## Calculated density of states near the Fermi level and maximum atomic spin moment of crystals of three elements

For 7 crystals of three elements, the table gives the density of states near the Fermi level and maximum atomic spin moment as calculated with MS-B86bl. The calculations were run in VASP. The crystal structures used here were relaxed beforehand with r2SCAN.

| crystal | structure | DOS within 0.2 eV of the Fermi level (states/eV per atom) | max. spin moment of an atom (μB) |
|---|---|---|---|
| MnCo5Ni2 | I4/mmm | 0.5 | 3.343 |
| MnCo5Pt2 | I4/mmm | 0.5 | 3.577 |
| MnCo5Pd2 | I4/mmm | 0.5 | 3.638 |
| CrAg2O2 | P-3m1 | 0.4 | 2.695 |
| LaFeO3 | R-3c | 0.3 | 3.868 |
| NiBiO3 | R3m | 0.1 | 1.006 |
| MnBiO3 | R3m | 0.1 | 3.768 |

The largest maximum atomic spin moment in the table belongs to LaFeO3 (3.868 μB), and the smallest to NiBiO3 (1.006 μB). In this table, the density of states near the Fermi level and the maximum atomic spin moment show no clear relation to each other.